Calculated maximum shift of a host atom and defect formation energy for sulfur vacancies

For 13 sulfur vacancies, maximum shift of a host atom and defect formation energy were calculated with PBE+D3(BJ) using VASP 6.6.1. The results are tabulated below.

```json
[
  {"crystal": "PtSnSe3S", "crystal structure": "P3m1", "defect": "S vacancy, cell of 23 atoms", "max. shift of a host atom (Å)": 0.7, "defect formation energy (eV)": 1.7},
  {"crystal": "Pt2Se3S", "crystal structure": "P3m1", "defect": "S vacancy, cell of 23 atoms", "max. shift of a host atom (Å)": 0.2, "defect formation energy (eV)": 2.0},
  {"crystal": "ZrMoS4", "crystal structure": "Pmma", "defect": "S vacancy (next to 1 Mo and 2 Zr), cell of 23 atoms", "max. shift of a host atom (Å)": 0.3, "defect formation energy (eV)": 2.4},
  {"crystal": "CuBiSCl2", "crystal structure": "Cmcm", "defect": "S vacancy, cell of 29 atoms", "max. shift of a host atom (Å)": 0.9, "defect formation energy (eV)": 2.8},
  {"crystal": "NbW3SeS7", "crystal structure": "Pm", "defect": "S vacancy (site 7 of 7), cell of 23 atoms", "max. shift of a host atom (Å)": 0.1, "defect formation energy (eV)": 3.1},
  {"crystal": "Nb2W2Se5S3", "crystal structure": "P3m1", "defect": "S vacancy (site 3 of 3), cell of 35 atoms", "max. shift of a host atom (Å)": 0.1, "defect formation energy (eV)": 3.2},
  {"crystal": "Ti2Se3S", "crystal structure": "P3m1", "defect": "S vacancy, cell of 23 atoms", "max. shift of a host atom (Å)": 0.2, "defect formation energy (eV)": 3.4},
  {"crystal": "MoSeS", "crystal structure": "P3m1", "defect": "S vacancy (site 2 of 4), cell of 35 atoms", "max. shift of a host atom (Å)": 0.1, "defect formation energy (eV)": 3.4},
  {"crystal": "WMoSeS3", "crystal structure": "P3m1", "defect": "S vacancy (site 2 of 6), cell of 35 atoms", "max. shift of a host atom (Å)": 0.0, "defect formation energy (eV)": 3.5},
  {"crystal": "Mo2Se3S", "crystal structure": "P3m1", "defect": "S vacancy, −1% biaxial strain in the (0001) plane, cell of 23 atoms", "max. shift of a host atom (Å)": 0.0, "defect formation energy (eV)": 3.5},
  {"crystal": "WMo3Se2S6", "crystal structure": "Pmm2", "defect": "S vacancy (next to 1 Mo and 2 W), cell of 23 atoms", "max. shift of a host atom (Å)": 0.1, "defect formation energy (eV)": 3.5},
  {"crystal": "HfSeS", "crystal structure": "P3m1", "defect": "S vacancy (site 2 of 3), cell of 35 atoms", "max. shift of a host atom (Å)": 0.1, "defect formation energy (eV)": 4.3},
  {"crystal": "ZrHfSeS3", "crystal structure": "P3m1", "defect": "S vacancy (site 1 of 3), cell of 23 atoms", "max. shift of a host atom (Å)": 0.1, "defect formation energy (eV)": 4.4}
]
```

The defect formation energy is highest for the S vacancy in ZrHfSeS3, at 4.4 eV, and lowest for the S vacancy in PtSnSe3S, at 1.7 eV. Crystals with a larger maximum shift of a host atom mostly have a lower defect formation energy. The trend does not hold for the S vacancy in ZrHfSeS3 and the S vacancy in WMoSeS3. With 0.1 Å against 0.0 Å, the maximum shift of a host atom of the S vacancy in ZrHfSeS3 is larger, while its defect formation energy, 4.4 eV against 3.5 eV, is higher.